## Distance to the site's neighbours, density of states near the Fermi level and change in volume per atom in a set of point defects in crystals that contain nitrogen

The following table gives calculated values for the distance to the site's neighbours, density of states near the Fermi level and change in volume per atom of 9 point defects in crystals that contain nitrogen. All values come from HSE06 calculations performed in the unnamed code.

```
crystal    crystal structure                      defect  mean distance to neighbours (Å)  DOS within 0.4 eV of the Fermi level (states/eV per atom)  change in volume (%)
Y8C3N                   R-3m                    12.5% Hf                             2.21                                                      0.520                 -4.13
Ti2AlN              P6_3/mmc                    12.5% Si                             2.86                                                      0.330                 -0.91
TaMoN                 P4/nmm                      25% As                             2.85                                                      0.304                 23.81
Sc3InN                 Pm-3m  Cd-doped, cell of 35 atoms                             3.14                                                      0.370                  0.00
Ti2N                  rutile                     6.25% V                             2.02                                                      0.348                 -1.02
Ti2GaN              P6_3/mmc  Sn-doped, cell of 32 atoms                             2.91                                                      0.318                  1.18
MoN                 P6_3/mmc                    6.25% Na                             2.24                                                      0.276                  0.25
WN                   WC type  Sr-doped, cell of 36 atoms                             2.38                                                      0.283                  3.80
Ta4Nb4CN3               P3m1   W-doped, cell of 48 atoms                             2.14                                                      0.321                 -0.26
```

A higher density of states near the Fermi level is usually accompanied by a smaller change in volume per atom in this table. Not every crystal fits. TaMoN with 25% As has a higher density of states near the Fermi level than MoN with 6.25% Na (0.304 states/eV per atom against 0.276 states/eV per atom), but a larger change in volume per atom (23.81 % against 0.25 %). The density of states near the Fermi level is highest for Y8C3N with 12.5% Hf, with 0.520 states/eV per atom, and lowest for MoN with 6.25% Na, with 0.276 states/eV per atom.